Table of maximum gap near the Fermi level and maximum atomic spin moment: point defects in crystals that contain hydrogen

The table lists maximum gap near the Fermi level and maximum atomic spin moment for 16 point defects in crystals that contain hydrogen. All values were calculated with HSE06@PBE in GPAW. These calculations used structures already relaxed with PBE.

| crystal | crystal structure | defect | max. gap near the Fermi level (eV) | max. spin moment of an atom (μB) |
|---|---|---|---|---|
| KH3F4 | R-3c | F vacancy (next to 3 H), cell of 31 atoms | 6.4 | 0.061 |
| LiHF2 | R-3m | Cd-doped, cell of 64 atoms | 6.1 | 0.277 |
| CaH2O2 | – | 12.5% F, sheet | 5.5 | 0.262 |
| CsPH2O4 | P2_1/m | Ge-doped, cell of 32 atoms | 5.0 | 0.196 |
| CsLiH4SO5 | Cm | H vacancy (site 2 of 3), cell of 23 atoms | 4.6 | 0.161 |
| MgAs2H4O8 | P-1 | Si-doped, cell of 30 atoms | 4.4 | 0.191 |
| CsHF2 | I4/mcm | H vacancy, cell of 31 atoms | 4.2 | 0.376 |
| LiHO | – | Li vacancy, sheet, cell of 23 atoms | 3.3 | 0.288 |
| Na2HCl | C2/m | Se-doped, +0.5% biaxial strain in the (10-10) plane, cell of 36 atoms | 3.1 | 0.333 |
| CsHSO4 | P2_1/c | P-doped, cell of 28 atoms | 2.8 | 0.302 |
| NaHO | P2_1/m | O interstitial, cell of 25 atoms | 2.6 | 0.649 |
| Al2P3H3O9 | P6_3/m | Cl-doped, cell of 34 atoms | 2.6 | 0.253 |
| ZnH2O2 | – | H vacancy, sheet, cell of 34 atoms | 2.3 | 0.397 |
| Y2P3H6F3 | P321 | F vacancy, cell of 41 atoms | 2.0 | 0.098 |
| InHO2 | Pmn2_1 | P-doped, cell of 32 atoms | 1.6 | 0.290 |
| AlH3 | Fd-3m | H vacancy, cell of 63 atoms | 1.3 | 0.078 |

6.4 eV for the F vacancy in KH3F4 is the largest maximum gap near the Fermi level listed. The smallest is 1.3 eV, for the H vacancy in AlH3. No clear link between maximum gap near the Fermi level and maximum atomic spin moment appears here.